Calculated mean nearest-neighbour distance, band gap and density of crystals of space group R3m

For 10 crystals of space group R3m, we calculated the mean nearest-neighbour distance, band gap and density with r2SCAN+D3(BJ) as implemented in GPAW. Unlike the other columns, the mean atomic mass was not calculated but taken from the formula.

| crystal | mean nearest-neighbour distance (Å) | band gap (eV) | density (g/cm³) | mean atomic mass (u) |
|---|---|---|---|---|
| TiWS4 | 2.4133 | 0.000 | 5.4 | 60 |
| Hg2TeSe | 2.7107 | 0.000 | 7.9 | 152 |
| Cd2AsCl | 2.5962 | 0.000 | 4.8 | 84 |
| TiSeS | 2.4766 | 0.215 | 4.3 | 53 |
| SiPbAs2 | 2.4435 | 0.215 | 5.5 | 96 |
| Mg2SbI | 2.7543 | 0.734 | 3.5 | 74 |
| AlBAs2 | 2.1774 | 0.793 | 4.3 | 47 |
| AlGaSbAs | 2.5023 | 0.856 | 4.8 | 73 |
| WSeS | 2.4483 | 1.075 | 8.5 | 98 |
| W2Se3S | 2.4733 | 1.107 | 8.9 | 106 |

A higher density generally goes with a higher mean atomic mass, although not in every case. The tendency does not hold for TiWS4 and Mg2SbI. Although TiWS4 has a higher density, 5.4 g/cm³ compared with 3.5 g/cm³, its mean atomic mass of 60 u is lower than the 74 u of Mg2SbI. The comparison of Mg2SbI and TiWS4 shows that atomic mass alone does not set the density. Mg2SbI has the heavier atoms but also the larger volume per atom, at 35.413 Å³ against 18.325 Å³. Since density is mean atomic mass over volume per atom, the difference in volume decides the outcome. Of all crystals listed, W2Se3S has the highest density (8.9 g/cm³), while Mg2SbI has the lowest density (3.5 g/cm³).